## Table of elastic constant C12, longitudinal speed of sound and Debye temperature for crystals that contain cadmium

This table holds calculated elastic constant C12, longitudinal speed of sound and Debye temperature for 19 crystals that contain cadmium. I ran the calculations in LAMMPS at the Stillinger-Weber level.

```
crystal      structure  C12 (GPa)  longitudinal speed of sound (km/s)  elastic Debye temperature (K)
Cd4TeS3          P-4m2       28.5                                4.38                            277
ZnCd2Se2S        I-4m2       29.9                                4.42                            282
Cd3Hg3Te5Se       P3m1       32.7                                3.12                            168
Cd7Se2S5           R3m       33.8                                4.63                            306
ZnCd2Te3          P3m1       34.6                                3.55                            195
Cd7HgSe8          P3m1       34.6                                3.91                            241
ZnCd3Te4         P-43m       34.8                                3.53                            195
ZnCd5Se4S2          R3       35.7                                4.38                            281
HgCdSe2            R3m       36.1                                3.49                            205
Cd2SeS           I-42d       37.3                                4.45                            289
Cd3HgSe4         P-43m       38.2                                3.76                            229
Cd5Hg2S7           R3m       38.7                                4.43                            286
Cd2HgS3           P3m1       39.6                                4.37                            279
ZnCd2HgSe4        P3m1       40.5                                3.81                            229
Zn4CdSe4S          R3m       46.4                                4.56                            284
Zn3CdSe4         P-43m       50.4                                4.46                            274
Zn6CdTe4Se3        R3m       51.0                                4.17                            239
Zn5CdTe3Se3       P3m1       54.0                                4.34                            251
Zn3CdSe3S          R3m       55.5                                4.82                            302
```

As a rule, the Debye temperature and the longitudinal speed of sound rise together in this table, though not in every case. I note ZnCd2Se2S and Zn3CdSe4 as one departure from the rule. The Debye temperature of ZnCd2Se2S (282 K) is higher than that of Zn3CdSe4 (274 K), and still its longitudinal speed of sound, 4.42 km/s, is lower than 4.46 km/s. The 9 crystals that contain sulfur have a mean longitudinal speed of sound of 4.49 km/s, the others one of 3.81 km/s. No crystal here has a longitudinal speed of sound above that of Zn3CdSe3S (4.82 km/s) or below that of Cd3Hg3Te5Se (3.12 km/s).